**Computed densities of selected crystals that contain calcium**

We report calculated densities for 16 crystals that contain calcium. Calculations used PBE in VASP 6.6.1. The mean atomic mass column is obtained from composition alone, not from the calculations.

<table>
<tr><th>crystal</th><th>mean atomic mass (u)</th><th>density (g/cm³)</th></tr>
<tr><td>CaTa2 (P6/mmm)</td><td>134.0</td><td>10.3</td></tr>
<tr><td>SrCaI2 (P4/mmm)</td><td>95.4</td><td>4.6</td></tr>
<tr><td>CaGaSnSb (P3m1)</td><td>87.6</td><td>4.6</td></tr>
<tr><td>Ca3Bi (Cu3Au type)</td><td>82.3</td><td>4.1</td></tr>
<tr><td>BaCaP3 (P6_3/mmc)</td><td>54.1</td><td>3.7</td></tr>
<tr><td>CaScB2 (P4/mmm)</td><td>26.7</td><td>3.0</td></tr>
<tr><td>Ca3PtH2 (R-3m)</td><td>52.9</td><td>3.0</td></tr>
<tr><td>Ca2Ge2N (P6/mmm)</td><td>47.9</td><td>2.9</td></tr>
<tr><td>Ca3As (P6/mmm)</td><td>48.8</td><td>2.7</td></tr>
<tr><td>CaScC3 (cubic perovskite)</td><td>24.2</td><td>2.6</td></tr>
<tr><td>CaSi2S2 (I4/mmm)</td><td>32.1</td><td>2.6</td></tr>
<tr><td>Ca4Dy (Pm-3m)</td><td>64.6</td><td>2.3</td></tr>
<tr><td>CaSi2S2 (P4_2/nmc)</td><td>32.1</td><td>2.2</td></tr>
<tr><td>Ca3Cl2 (P4/mmm)</td><td>38.2</td><td>1.8</td></tr>
<tr><td>CaBe2 (Immm)</td><td>19.4</td><td>1.4</td></tr>
<tr><td>CaH4 (Pm-3m)</td><td>8.8</td><td>1.0</td></tr>
</table>

- Among the listed crystals, density is highest for CaTa2 (10.3 g/cm³) and lowest for CaH4 (1.0 g/cm³).
- A higher density is mostly accompanied by a higher mean atomic mass.
- For CaScB2 and Ca4Dy the trend does not hold: CaScB2 has the higher density (3.0 g/cm³, 2.3 g/cm³ for Ca4Dy), and its mean atomic mass of 26.7 u is lower than the 64.6 u of Ca4Dy.
- The lower density of Ca4Dy, despite its heavier atoms, results from the larger volume they occupy: 45.85 Å³ per atom for Ca4Dy against 14.92 Å³ for CaScB2. Since density is mean atomic mass divided by volume per atom, this accounts for the difference.